**A table of substitution energy and maximum gap near the Fermi level for point defects in crystals that contain aluminium**

The table below lists the substitution energy and maximum gap near the Fermi level of 10 point defects in crystals that contain aluminium, all calculated with r2SCAN in the unnamed code.

\begin{tabular}{lrrrr}
\hline
crystal & crystal structure & defect & substitution energy (eV) & max. gap near the Fermi level (eV) \\
\hline
AlGa2InO6 & R3 & Cd-doped, cell of 40 atoms & 7.5 & 2.7 \\
AlBN2 & Pmc2\_1 & Si-doped, cell of 64 atoms & 1.6 & 2.5 \\
AlAgO2 & R-3m & Ga-doped, cell of 28 atoms & 3.1 & 1.8 \\
Al6GaP7 & Cm & Hg-doped, cell of 42 atoms & 2.8 & 1.8 \\
AlGa5N6 & P3m1 & Pb-doped, cell of 48 atoms & 4.9 & 1.6 \\
AlGa2AsP2 & P3m1 & Se-doped, cell of 24 atoms & 0.7 & 1.6 \\
AlGa3P4 & P-4m2 & Sb-doped, cell of 32 atoms & 1.1 & 1.6 \\
Sc4Al2GaInN8 & P2/m & Si-doped, cell of 32 atoms & 2.3 & 1.0 \\
Al6Ge5 & R-3c & As-doped, cell of 66 atoms & 0.1 & 0.6 \\
Al2TeC & R3m & Ga-doped, cell of 64 atoms & 0.5 & 0.4 \\
\hline
\end{tabular}

When we compare the maximum gap near the Fermi level with the substitution energy, we see that a larger maximum gap near the Fermi level usually comes with a higher substitution energy. This does not hold for Si-doped AlBN2 and Pb-doped AlGa5N6, though: the maximum gap near the Fermi level of Si-doped AlBN2 is larger (2.5 eV compared with 1.6 eV), yet its substitution energy is lower than that of Pb-doped AlGa5N6 (1.6 eV compared with 4.9 eV). The largest maximum gap near the Fermi level we found belongs to Cd-doped AlGa2InO6, at 2.7 eV. The smallest belongs to Ga-doped Al2TeC, at 0.4 eV.